Below are bulk modulus, volume per atom, formation energy and density for 12 crystals of space group Im-3m. Every value comes from PBEsol calculations done in VASP.

| crystal | bulk modulus (GPa) | volume per atom (Å³) | formation energy (eV/atom) | density (g/cm³) |
|---|---|---|---|---|
| Ru3OsSi4 | 287.14 | 12.43 | -0.6417 | 10.1 |
| ZnAl3Rh4 | 211.55 | 13.11 | -0.9561 | 8.8 |
| Ta7In | 198.32 | 17.91 | 0.0657 | 16.0 |
| Al4Ni3Os | 193.07 | 12.26 | -0.6182 | 8.0 |
| MgCd3Ag4 | 91.51 | 18.03 | -0.1230 | 9.1 |
| Y3ScAg4 | 78.58 | 22.08 | -0.3159 | 7.0 |
| Mg4Ag3Au | 78.35 | 17.53 | -0.3442 | 7.3 |
| TeSe3 | 75.33 | 23.95 | 0.0856 | 6.3 |
| Y4CdHg3 | 71.45 | 24.73 | -0.5543 | 9.0 |
| Y4In3Cu | 68.09 | 24.45 | -0.4339 | 6.5 |
| Te3Se | 63.29 | 28.82 | 0.0539 | 6.7 |
| Li3Mg5 | 29.47 | 20.61 | -0.0464 | 1.4 |

Of all entries, Ta7In comes out with the highest density (16.0 g/cm³) and Li3Mg5 with the lowest density (1.4 g/cm³). As a rule, though with exceptions, the density is higher in crystals whose bulk modulus is higher. Not every pair follows the tendency. The bulk modulus of Y3ScAg4 is higher than that of Y4CdHg3 (78.58 GPa versus 71.45 GPa), while its density of 7.0 g/cm³ is lower than the 9.0 g/cm³ of Y4CdHg3. A further pair goes against the trend as well. Compared with MgCd3Ag4, ZnAl3Rh4 has the higher bulk modulus, 211.55 GPa against 91.51 GPa, but its density, at 8.8 g/cm³, is lower than the 9.1 g/cm³ of MgCd3Ag4.